Calculated minimum optical phonon frequency and volume per atom of crystals of space group Pmm2

Data: minimum optical phonon frequency and volume per atom of 18 crystals of space group Pmm2, each value calculated in VASP 6.6.1 with PBEsol.

```
crystal	min. optical phonon at Γ (cm⁻¹)	volume per atom (Å³)
SrSnS2	-93	25.50
BaPbPBr	-36	42.56
SrCdAsBr	38	29.70
SrHgAsBr	42	29.31
ZrAg5Sn2	43	18.83
SrSn2PbO6	49	13.63
AlIn3As2P2	52	25.34
Al5NiAg2	58	15.22
CsLiTa2O6	65	17.91
Ca3SbP	66	33.67
Al2In2P3N	66	19.77
LiScTeS	76	21.72
TaNb3As2P2	77	16.33
Re3Mo	89	14.79
Mg3AsP	105	22.74
CoNi2Pd	113	11.61
B4SbAsP2	134	13.49
TaNb2VN4	185	10.13
```

A larger volume per atom generally goes with a lower minimum optical phonon frequency. Mg3AsP and SrSn2PbO6 run against this tendency. Mg3AsP has the larger volume per atom, 22.74 Å³ against 13.63 Å³, but its minimum optical phonon frequency, 105 cm⁻¹, is higher than the 49 cm⁻¹ of SrSn2PbO6. With volume per atom values of 25.50 Å³ and 25.34 Å³, SrSnS2 and AlIn3As2P2 are nearly alike in this respect, yet their minimum optical phonon frequency is −93 cm⁻¹ and 52 cm⁻¹, respectively. The 3 crystals that contain tin have a mean minimum optical phonon frequency of 0 cm⁻¹. The others have a mean of 75 cm⁻¹. Negative values in the phonon table are to be read as imaginary frequencies. They indicate that this form of the structure is not stable.